# Crystals that contain strontium and their density, volume per atom and band gap

Calculations with RPBE, run in GPAW 26.7.0, provide the density, volume per atom and band gap of the 13 crystals that contain strontium listed below. Mean atomic masses are fixed by the chemical formula and therefore require no calculation.

| crystal | structure | density (g/cm³) | volume per atom (Å³) | band gap (eV) | mean atomic mass (u) |
|---|---|---|---|---|---|
| NaSrP | P-62m | 2.94 | 26.67 | 1.22 | 47.2 |
| Sr3CaSi8 | R32 | 3.07 | 23.80 | 0.00 | 44.0 |
| SrSi2 | CdI2 type | 3.25 | 24.48 | 0.00 | 47.9 |
| Sr3LaSi8 | R32 | 3.62 | 23.98 | 0.00 | 52.2 |
| SrTiO3 | cubic perovskite | 4.84 | 12.59 | 1.83 | 36.7 |
| BaSrTi2O6 | Fm-3m | 5.31 | 13.03 | 1.77 | 41.7 |
| Sr2TiSnO6 | Fm-3m | 5.43 | 13.38 | 2.95 | 43.8 |
| SrLi2HfGe2 | P-62m | 5.53 | 21.29 | 0.00 | 70.9 |
| BaSrTiSnO6 | F-43m | 5.87 | 13.79 | 2.71 | 48.8 |
| Sr2HfSnO6 | P4/mmm | 6.54 | 14.44 | 2.27 | 56.8 |
| SrPd2As2 | I4/mmm | 7.07 | 21.14 | 0.00 | 90.1 |
| SrHfO3 | R3m | 7.08 | 14.73 | 3.80 | 62.8 |
| SrAuAs | P6_3/mmc | 7.50 | 26.52 | 0.00 | 119.8 |

Of all the entries, NaSrP shows the largest volume per atom (26.67 Å³) and SrTiO3 the smallest (12.59 Å³). As a rule, those crystals whose band gap is larger have a volume per atom that is smaller.

Not every crystal fits. SrHfO3 has a larger band gap than SrTiO3 (3.80 eV against 1.83 eV), but a larger volume per atom (14.73 Å³ against 12.59 Å³). Splitting the table into the 6 crystals that contain oxygen and the remainder gives mean volumes per atom of 13.66 Å³ and 23.98 Å³, respectively. As is usual for RPBE, the calculated band gaps are likely smaller than measured ones.